## Net spin moments per atom of crystals that contain strontium

Below are 8 crystals that contain strontium. The columns give their net spin moments per atom. These values come from vdW-DF-cx calculations in SIESTA. Mean atomic mass is taken from the formula. It is not part of the computed results.

| crystal | structure | net moment per atom (μB) | mean atomic mass (u) |
|---|---|---|---|
| SrCaRu2O6 | P4/mmm | 0.3 | 43 |
| Sr3CdFe2O6 | C2/m | 0.5 | 49 |
| Sr2RuSnO6 | P4/mmm | 0.0 | 49 |
| Sr2TaFeO6 | P4/mmm | 0.4 | 51 |
| Sr2CuWO6 | I4/m | 0.0 | 52 |
| BaSr2CdFe2O6 | Cm | 0.5 | 53 |
| Ba2SrCdFe2O6 | C2/m | 0.5 | 57 |
| SrVAs2 | P2_1/c | 0.2 | 72 |

In this table, the net spin moment per atom and the mean atomic mass show no clear relation.